Calculated density and volume per atom for crystals of two elements

We calculated density and volume per atom for 13 crystals of two elements with N12, using VASP 6.6.1, and put the results in the table below. Just to be clear, the mean atomic mass comes from the formula, not from the calculations.

| crystal | density (g/cm³) | mean atomic mass (u) | volume per atom (Å³) |
|---|---|---|---|
| PdRu (P-6m2) | 12.22 | 103.7 | 14.10 |
| PtSb2 (Pa-3) | 10.96 | 146.2 | 22.15 |
| PbTe (rock salt) | 8.14 | 167.4 | 34.14 |
| InSb (Pmna) | 7.30 | 118.3 | 26.90 |
| In2Pt (I4/mcm) | 11.66 | 141.6 | 20.16 |
| Au3Pd (I4/mmm) | 17.40 | 174.3 | 16.63 |
| TaC (rock salt) | 14.95 | 96.5 | 10.72 |
| PdRu (WC type) | 12.26 | 103.7 | 14.05 |
| PtBi2 (Pa-3) | 13.23 | 204.3 | 25.64 |
| PdRu (P-3m1) | 12.19 | 103.7 | 14.13 |
| GeN2 (Pa-3) | 6.65 | 33.5 | 8.38 |
| CaO (rock salt) | 3.46 | 28.0 | 13.45 |
| Nb2Mo3 (I4/mmm) | 9.68 | 94.7 | 16.25 |

The range of volume per atom runs from 8.38 Å³ for GeN2 up to 34.14 Å³ for PbTe. Roughly speaking, crystals with a higher mean atomic mass tend to have a larger volume per atom too. It doesn't hold for Au3Pd compared with InSb. Its mean atomic mass is higher (174.3 u against 118.3 u), yet its volume per atom, at 16.63 Å³, is smaller than that of InSb, at 26.90 Å³.